## A comparison of work function, mean nearest-neighbour distance and density of states near the Fermi level among films with (001) faces

Using r2SCAN calculations run in the unnamed code, the work function, mean nearest-neighbour distance and density of states near the Fermi level were determined for 11 films with (001) faces. The results are shown below.

```
crystal           crystal structure                     film  work function (eV)  mean nearest-neighbour distance (Å)  DOS within 0.2 eV of the Fermi level (states/eV per atom)
TiC(001)                  rock salt                   12.9 Å               4.550                                 2.12                                                      0.132
HfTa2C3(001)                   Immm                   14.4 Å               4.163                                 2.21                                                      0.276
CoIrSiGe(001)                  P2_1                    4.7 Å               4.755                                 2.30                                                      0.338
NiPtSiGe(001)                  P2_1                   14.1 Å               4.865                                 2.34                                                      0.338
Zr3Hf4NbSi8(001)                  –  12 Å, Nb at the surface               3.475                                 2.54                                                      0.454
Ir(001)                         fcc                    7.7 Å               5.680                                 2.64                                                      1.419
PtSn4(001)                     Ccce                    6.4 Å               4.238                                 2.65                                                      0.462
Cu2Ag2SnSb(001)                   –  13 Å, Sb at the surface               4.789                                 2.71                                                      0.337
ThGe2(001)                        –  10 Å, Th at the surface               3.542                                 2.74                                                      0.537
Pt(001)                         fcc                    9.9 Å               5.723                                 2.76                                                      1.648
Al5Ag(001)                     P2/m                    6.9 Å               4.105                                 2.83                                                      0.489
```

Sorting the crystals by density of states near the Fermi level reveals a general tendency for the mean nearest-neighbour distance to be larger where the density of states near the Fermi level is higher. A counterexample is provided by Zr3Hf4NbSi8(001), whose density of states near the Fermi level of 0.454 states/eV per atom is higher than the 0.337 states/eV per atom of Cu2Ag2SnSb(001), while its mean nearest-neighbour distance of 2.54 Å is smaller than that of Cu2Ag2SnSb(001), which is 2.71 Å. Of the crystals listed, Pt(001) has the highest density of states near the Fermi level (1.648 states/eV per atom), while the lowest density of states near the Fermi level belongs to TiC(001) (0.132 states/eV per atom).